# Crystals with the fluorite structure and their density, lattice parameter a and Fermi velocity

This table covers 9 crystals with the fluorite structure. For each crystal it gives the density, lattice parameter a and Fermi velocity. The values come from calculations with r2SCAN in VASP 6.6.1.

\begin{tabular}{lrrr}
\hline
crystal & density (g/cm³) & a (Å) & mean Fermi velocity (×10⁵ m/s) \\
\hline
GeSn2 & 6.220 & 6.9180 & 9.90 \\
CoSi2 & 5.097 & 5.3133 & 7.91 \\
PtSi2 & 8.713 & 5.7657 & 7.13 \\
NiAs2 & 7.038 & 5.8167 & 5.52 \\
ZrSi2 & 3.936 & 6.2890 & 4.93 \\
CdH2 & 5.852 & 5.0643 & 4.32 \\
VH2 & 4.779 & 4.1908 & 3.58 \\
AuO2 & 11.214 & 5.1377 & 3.44 \\
SmH2 & 5.947 & 5.5418 & 0.46 \\
\hline
\end{tabular}

The density does not tell us much about the lattice parameter a here.